# Computed minimum optical phonon frequency, volume per atom and density of states near the Fermi level for crystals of space group P-62m

For 9 crystals of space group P-62m, the minimum optical phonon frequency, volume per atom and density of states near the Fermi level were calculated with PBE using the unnamed code. The results are tabulated below.

```
crystal   min. optical phonon at Γ (cm⁻¹)  volume per atom (Å³)  DOS within 0.2 eV of the Fermi level (states/eV per atom)
MgCuP                               83.33                  14.9                                                      0.032
Ta2NbN3                            178.98                  11.5                                                      0.126
MgAuP                              -80.52                  17.7                                                      0.155
PdPtSi                              47.55                  14.7                                                      0.190
TiReSi                             141.34                  14.5                                                      0.248
ZrTa2N3                            162.50                  11.9                                                      0.248
Mg3ZnIn2                            67.13                  22.5                                                      0.383
Ta2WN3                             143.91                  11.4                                                      0.498
TiCoSi                              96.19                  13.0                                                      0.750
```

The minimum optical phonon frequency was highest for Ta2NbN3 (178.98 cm⁻¹) and lowest for MgAuP (-80.52 cm⁻¹). In most cases, a crystal with a higher minimum optical phonon frequency showed a smaller volume per atom. One case ran the other way: MgCuP, with the higher minimum optical phonon frequency (83.33 cm⁻¹ against 47.55 cm⁻¹ for PdPtSi), had a volume per atom of 14.9 Å³, larger than the 14.7 Å³ of PdPtSi.

In the phonon table, a minus sign marked an imaginary frequency. A structure with such a frequency was not stable in this form.